Crystals that contain neodymium compared by net spin moment per atom outside the frozen 4f shells and band gap on the k-point mesh

For 8 crystals that contain neodymium, the net spin moment per atom outside the frozen 4f shells and band gap on the k-point mesh were computed at the r2SCAN level with VASP. The table gives the results. Structures used here come from earlier relaxations with PBE+U. Zero stands for any gap under 0.1 eV.

| crystal | structure | net moment per atom, without frozen 4f (μB) | gap on the k-point mesh (eV) |
|---|---|---|---|
| Sr2NdMn2O7 | I4/mmm | 0.58 | 0.00 |
| NdV4Mn3O12 | C2/m | 0.20 | 0.00 |
| BaNdFe2O5 | Pmma | 0.07 | 0.00 |
| K3NdV2O8 | P2_1/m | 0.00 | 3.76 |
| LaNd3Cr4O12 | Pm | 0.00 | 2.35 |
| NdVPb2O6 | C2/c | 0.00 | 1.25 |
| Nd2NiRuO6 | P2_1/c | 0.00 | 0.39 |
| NdVO3 | Pnma | 0.00 | 0.68 |

In most pairs of crystals, the one with the larger net spin moment per atom outside the frozen 4f shells has the smaller band gap on the k-point mesh.

These results say nothing about whether every crystal here can be made. Some of them exist only on paper.